**Band gaps of crystals that contain tin**

The table lists the band gaps of 10 crystals that contain tin, calculated with PBE in ABINIT 10.8.3. Geometries were relaxed with r2SCAN before the runs reported here. Unlike the other columns, the mean atomic mass follows directly from the formula.

```
crystal            structure  band gap (eV)  mean atomic mass (u)
SrAl2SnO6              I-42m           1.02                    36
Sc9In2SnB3             P-3m1           0.00                    52
AgSnPb                  Fmmm           0.00                   145
CsSnI3      cubic perovskite           0.38                   126
Si5Sn2Pb                Cmm2           0.00                    73
Rb2SnCl6               Fm-3m           2.50                    56
SnPb                  P4/mmm           0.00                   163
Si2SnO6                 C2/c           3.38                    30
SnO2                   I-42d           2.42                    50
CdSnPb                  Fmmm           0.00                   146
```

For the 3 crystals that contain oxygen, the mean band gap is 2.27 eV, compared with 0.41 eV for all other entries. As the mean atomic mass rises, the band gap mostly drops, though not in every case. Compare CsSnI3 and Sc9In2SnB3: CsSnI3 has the higher mean atomic mass, 126 u against 52 u, yet its band gap of 0.38 eV is larger than the 0.00 eV found for Sc9In2SnB3.